We use VASP 6.6.1 with SCAN to calculate the band gap and mean nearest-neighbour distance of 9 crystals of two elements. The table shows the results.

\begin{tabular}{lrrr}
\hline
crystal & structure & band gap (eV) & mean nearest-neighbour distance (Å) \\
\hline
Ta2O5 & I4/mmm & 2.053 & 1.9018 \\
NbN & I4\_1md & 0.495 & 2.2163 \\
BSb & zinc blende & 0.875 & 2.2762 \\
VCr & CsCl type & 0.000 & 2.4964 \\
ZrAl3 & Cu3Au type & 0.000 & 2.8830 \\
ScAu & CsCl type & 0.000 & 2.9097 \\
HfTi & P-6m2 & 0.000 & 2.9306 \\
LiI & NiAs type & 5.104 & 2.9977 \\
BaTe & rock salt & 1.972 & 3.5261 \\
\hline
\end{tabular}

For this set of crystals, knowing the mean nearest-neighbour distance tells us little about the band gap.